Values of mean nearest-neighbour distance and band gap for crystals that contain antimony

For 6 crystals that contain antimony, the table gives the mean nearest-neighbour distance and band gap as calculated with SCAN in VASP. The mean atomic mass is not a result of the calculations but follows from the formula.

\begin{tabular}{lrrr}
\hline
crystal & mean atomic mass (u) & mean nearest-neighbour distance (Å) & band gap (eV) \\
\hline
LiZr2Sb3 (P-4m2) & 92 & 2.90 & 0.000 \\
Mg3Sb2 (Pn-3m) & 63 & 2.86 & 0.700 \\
Hf6FeSb2 (P-62m) & 152 & 2.76 & 0.000 \\
AlGaSbAs (P3m1) & 73 & 2.52 & 0.000 \\
Al2SbAs (P3m1) & 63 & 2.52 & 0.671 \\
ZnAlSbS (R3m) & 62 & 2.41 & 0.177 \\
\hline
\end{tabular}

On the whole, the mean atomic mass falls as the band gap rises, though not in every case. An exception is Mg3Sb2: its band gap is larger than that of ZnAlSbS (0.700 eV against 0.177 eV), yet its mean atomic mass is higher (63 u against 62 u).